**Crystals of three elements: minimum optical phonon frequency and Young's modulus**

For 17 crystals of three elements the calculated minimum optical phonon frequency and Young's modulus are given below. The calculations used PBE and were run in VASP.

```
crystal                     min. optical phonon at Γ (cm⁻¹)  Young's modulus (GPa)
Ta2Nb3N5 (C2)                                           195                    548
NbAlRu2 (Heusler)                                       194                    305
AlGa3O6 (R3)                                            156                    253
HfTa3C4 (Pm-3m)                                         147                    537
NiRuSi2 (P2_1)                                          134                    249
HfTaSi (Fmmm)                                           107                    283
TaVN (P4/nmm)                                           106                    383
Sc5GaN6 (C2/m)                                           91                    332
LiInS2 (I-42d)                                           86                     44
ScAlP2 (P3m1)                                            74                     49
Ca3Se2S (P-6m2)                                          71                     75
Mg2PBr (P3m1)                                            66                     50
Na2BrCl (P4/mmm)                                         63                     32
Al3Sb2As (P3m1)                                          47                     78
ZnCdTe2 (Pmc2_1)                                         32                     44
RbHgBr3 (cubic perovskite)                               13                     21
Ag2ClF (P4/mmm)                                         −32                     17
```

On the whole, the minimum optical phonon frequency rises with the Young's modulus: where the Young's modulus is higher, the minimum optical phonon frequency is mostly higher too. Al3Sb2As and LiInS2 go against this tendency. Al3Sb2As has the higher Young's modulus (78 GPa against 44 GPa), yet its minimum optical phonon frequency is lower (47 cm⁻¹ against 86 cm⁻¹). For the 4 entries that contain tantalum, the mean minimum optical phonon frequency is 139 cm⁻¹. The remaining entries give 77 cm⁻¹. In the phonon table, a negative frequency stands for an imaginary one. An imaginary frequency means that the structure is not stable in this form.